**Table of maximum atomic spin moment and mean nearest-neighbour distance for crystals of two elements**

This table covers 9 crystals of two elements. For each crystal it gives the maximum atomic spin moment and mean nearest-neighbour distance. The values come from calculations with PBEsol, run in Quantum ESPRESSO 7.5.

```json
[
  {"crystal": "CrF3 (R-3c)", "max. spin moment of an atom (μB)": 2.373, "mean nearest-neighbour distance (Å)": 1.91},
  {"crystal": "Co2Ge (Pnma)", "max. spin moment of an atom (μB)": 0.595, "mean nearest-neighbour distance (Å)": 2.34},
  {"crystal": "MnZn4 (Im-3m)", "max. spin moment of an atom (μB)": 2.689, "mean nearest-neighbour distance (Å)": 2.44},
  {"crystal": "NiCu (WC type)", "max. spin moment of an atom (μB)": 0.189, "mean nearest-neighbour distance (Å)": 2.46},
  {"crystal": "CoOs (WC type)", "max. spin moment of an atom (μB)": 0.875, "mean nearest-neighbour distance (Å)": 2.53},
  {"crystal": "FeTe (NiAs type)", "max. spin moment of an atom (μB)": 1.820, "mean nearest-neighbour distance (Å)": 2.57},
  {"crystal": "AlRu3 (Fm-3m)", "max. spin moment of an atom (μB)": 0.845, "mean nearest-neighbour distance (Å)": 2.60},
  {"crystal": "HfCo (CsCl type)", "max. spin moment of an atom (μB)": 0.467, "mean nearest-neighbour distance (Å)": 2.70},
  {"crystal": "MnPd3 (Cu3Au type)", "max. spin moment of an atom (μB)": 3.852, "mean nearest-neighbour distance (Å)": 2.73}
]
```

The maximum atomic spin moment does not follow the mean nearest-neighbour distance in any clear way here. HfCo and MnPd3 have nearly the same mean nearest-neighbour distance, 2.70 Å and 2.73 Å. Their maximum atomic spin moment differs clearly, with 0.467 μB against 3.852 μB.